### Point defects in crystals that contain tin: distance to the site's neighbours and change in volume per atom

The table lists the distance to the site's neighbours and change in volume per atom of 9 point defects in crystals that contain tin, calculated with r2SCAN+rVV10 in the unnamed code.

| crystal | crystal structure | defect | mean distance to neighbours (Å) | change in volume (%) |
|---|---|---|---|---|
| SnSb2Te4 | R-3m | I-doped, cell of 28 atoms | 3.22 | 1.23 |
| HfPtSn2S8 | P3m1 | Br-doped, cell of 36 atoms | 2.85 | 1.19 |
| ZrPtSn | half-Heusler | Pb-doped, cell of 48 atoms | 2.80 | 0.24 |
| CuAgHgSnTe4 | I-4 | Mg-doped, cell of 40 atoms | 2.78 | 1.87 |
| Si2GeSn | Pm | Pb-doped, +1.5% biaxial strain in the (010) plane, cell of 32 atoms | 2.65 | 0.22 |
| GeSn | wurtzite | 12.5% P | 2.64 | -0.37 |
| Si2Sn | P3m1 | Al-doped, cell of 48 atoms | 2.48 | 0.30 |
| Si2Ge3Sn | Cm | P-doped, cell of 36 atoms | 2.38 | -0.85 |
| Cu2ZnSnSe4 | I-4 | Co-doped, cell of 40 atoms | 2.37 | -1.95 |

The largest change in volume per atom is found for Mg-doped CuAgHgSnTe4 and the smallest for Co-doped Cu2ZnSnSe4, with 1.87 % and -1.95 %. As a rule, the change in volume per atom is larger where the distance to the site's neighbours is larger, with some exceptions. Compared with Mg-doped CuAgHgSnTe4, Br-doped HfPtSn2S8 has the larger distance to the site's neighbours (2.85 Å against 2.78 Å) and still the smaller change in volume per atom (1.19 % against 1.87 %). The tendency also fails for Pb-doped Si2GeSn compared with Al-doped Si2Sn. Although Pb-doped Si2GeSn has a larger distance to the site's neighbours, 2.65 Å against 2.48 Å, its change in volume per atom is smaller: 0.22 % against 0.30 %. A near match in distance to the site's neighbours (2.80 Å for Pb-doped ZrPtSn, 2.78 Å for Mg-doped CuAgHgSnTe4) comes with a clear gap in change in volume per atom (0.24 % against 1.87 %).